Calculated mean nearest-neighbour distance and density of states near the Fermi level for films with (110) faces

The table lists the mean nearest-neighbour distance and density of states near the Fermi level of 9 films with (110) faces, calculated with PBE in GPAW 26.7.0.

```
crystal,crystal structure,film,mean nearest-neighbour distance (Å),DOS within 0.2 eV of the Fermi level (states/eV per atom)
InAu(110),P4/mmm,13.4 Å,2.9767,0.353
Mo(110),bcc,13.4 Å,2.6789,0.835
BaSi2(110),I4_1/amd,6.6 Å,2.6783,0.441
AlCu(110),–,"10 Å, Al at the surface",2.6006,0.325
MoSi2(110),I4/mmm,4.6 Å,2.5234,0.716
AlNi(110),CsCl type,6.1 Å,2.4643,0.556
Fe(110),–,"10 Å, Fe at the surface",2.4497,1.158
TaV4(110),C2/m,8.1 Å,2.4425,1.473
V3Mn2(110),–,"11 Å, Mn at the surface",2.3816,0.949
```

At 2.9767 Å, the mean nearest-neighbour distance of InAu(110) is the largest in the set, and at 2.3816 Å, that of V3Mn2(110) is the smallest. Where the mean nearest-neighbour distance is larger, the density of states near the Fermi level is usually lower.

Mo(110) and AlCu(110) run against this tendency: Mo(110) has the larger mean nearest-neighbour distance (2.6789 Å against 2.6006 Å), yet its density of states near the Fermi level is higher, 0.835 states/eV per atom against 0.325 states/eV per atom. For AlNi(110), the mean nearest-neighbour distance is 2.4643 Å and the density of states near the Fermi level 0.556 states/eV per atom. For TaV4(110), these are 2.4425 Å and 1.473 states/eV per atom, close in the first but not in the second.